Below are 6 films that contain carbon. For each, the surface energy, electron affinity and minimum direct gap were calculated. The calculations used r2SCAN+D3(BJ) in the unnamed plane-wave code.

| crystal | crystal structure | film | surface energy (J/m²) | electron affinity (eV) | minimum direct gap (eV) |
|---|---|---|---|---|---|
| SiC(100) | C2/m | 14.9 Å | 1.66 | 3.5 | 1.02 |
| Ag2CO3(001) | P2_1/m | 9.8 Å | 0.64 | 5.1 | 1.63 |
| CdCN2(11-20) | R-3m | 8.8 Å | 0.72 | 2.5 | 2.55 |
| ZnCN2(110) | I-42d | 12.4 Å | 0.52 | 2.8 | 3.88 |
| RbSrCO3F(11-20) | P-6m2 | 10.5 Å | 0.60 | 1.2 | 4.32 |
| CO2(001) | P4_12_12 | 8.5 Å | −0.41 | 3.1 | 6.46 |

The surface energy tends to fall as the minimum direct gap rises. It is mostly lower where the minimum direct gap is larger. CdCN2(11-20) and Ag2CO3(001) break the tendency. With 2.55 eV, the minimum direct gap of CdCN2(11-20) is larger than the 1.63 eV of Ag2CO3(001). Its surface energy, 0.72 J/m², is higher than the 0.64 J/m² of Ag2CO3(001). CO2(001) has the largest minimum direct gap in the table, at 6.46 eV. SiC(100) has the smallest, at 1.02 eV. 3 crystals in the table contain oxygen. Their mean minimum direct gap is 4.14 eV. The others average 2.48 eV.